# Crystals that contain zinc and their mean nearest-neighbour distance, formation energy and Young's modulus

The calculations cover 11 crystals that contain zinc. They were run with MACE-MPA-0 in MACE 0.3.16. The table collects the resulting mean nearest-neighbour distance, formation energy and Young's modulus. Note the difference in origin: the mean atomic mass is set by the formula, while the other values are calculated.

| crystal | structure | mean nearest-neighbour distance (Å) | formation energy (eV/atom) | mean atomic mass (u) | Young's modulus (GPa) |
|---|---|---|---|---|---|
| MgZnSiO4 | I2_12_12_1 | 1.75 | −2.55 | 26.0 | 112.88 |
| ZnAl4CdO8 | C2/m | 1.89 | −2.51 | 29.6 | 220.48 |
| ZnAl3GaCdO8 | R3m | 1.96 | −2.46 | 32.6 | 188.17 |
| CaZnCd2O4 | Amm2 | 2.11 | −1.67 | 49.3 | 55.31 |
| Mg2ZnHg3O6 | C2/m | 2.04 | −1.40 | 67.6 | 75.59 |
| ZnCd2O3 | Immm | 2.25 | −1.21 | 56.4 | 127.35 |
| MgZn2Se3 | P3m1 | 2.52 | −0.89 | 65.3 | 58.09 |
| Zn2HgS3 | P3m1 | 2.40 | −0.56 | 71.3 | 61.19 |
| ZnAg2SiSe2S2 | C2 | 2.33 | −0.42 | 66.4 | 43.81 |
| Zn3AsP | Cmme | 2.49 | 0.01 | 60.4 | 45.04 |
| Zn3N2 | I4/mmm | 2.00 | 0.23 | 44.8 | 90.23 |

- MgZn2Se3 has the largest mean nearest-neighbour distance here, 2.52 Å. MgZnSiO4 has the smallest, 1.75 Å.
- Crystals with a larger mean nearest-neighbour distance mostly have a higher mean atomic mass as well. This is a tendency, not a strict rule.
- One exception is Zn3AsP against Mg2ZnHg3O6. Zn3AsP has the larger mean nearest-neighbour distance (2.49 Å against 2.04 Å). Yet its mean atomic mass is lower: 60.4 u against 67.6 u.
- Likewise, compare MgZn2Se3 with Zn2HgS3. The mean nearest-neighbour distance of MgZn2Se3 is 2.52 Å, and that of Zn2HgS3 is 2.40 Å. The larger mean nearest-neighbour distance belongs to MgZn2Se3. The mean atomic mass of MgZn2Se3 is nevertheless lower, with 65.3 u against 71.3 u.